**A computational survey of minimum direct gaps in crystals that contain aluminium**

The table lists the minimum direct gaps of 13 crystals that contain aluminium, calculated at the vdW-DF2 level with SIESTA 5.4.2. The crystal structures entering these calculations had been optimized with PBE. The mean atomic mass requires no calculation and is obtained from the chemical formula.

```
crystal	structure	mean atomic mass (u)	minimum direct gap (eV)
Al3In2BN6	P3m1	33.8	0.395
Al2GaBAs4	Pm	54.3	0.609
Al3GaSbAs2P	Amm2	56.7	0.823
Al2GaBP4	Pm	32.3	1.053
Al3BSbAs2P	Amm2	49.3	1.188
Sc3Al3In2N8	Cm	34.8	1.937
Sc2Al3BN6	P3m1	22.1	2.516
ZnAl4CdO8	F-43m	29.6	3.339
SrHfAl2O6	Imm2	41.6	4.049
KAlH4	I-4m2	11.7	4.351
RbAlH4	I-4m2	19.4	4.569
CsAlH4	I-4m2	27.3	4.726
Al2SiO5	Pnnm	20.3	4.967
```

A higher mean atomic mass is, for the most part, accompanied by a smaller minimum direct gap. One departure from the trend concerns Al3BSbAs2P and Al3In2BN6: the mean atomic mass of Al3BSbAs2P is higher (49.3 u versus 33.8 u), yet its minimum direct gap (1.188 eV) is larger than that of Al3In2BN6 (0.395 eV).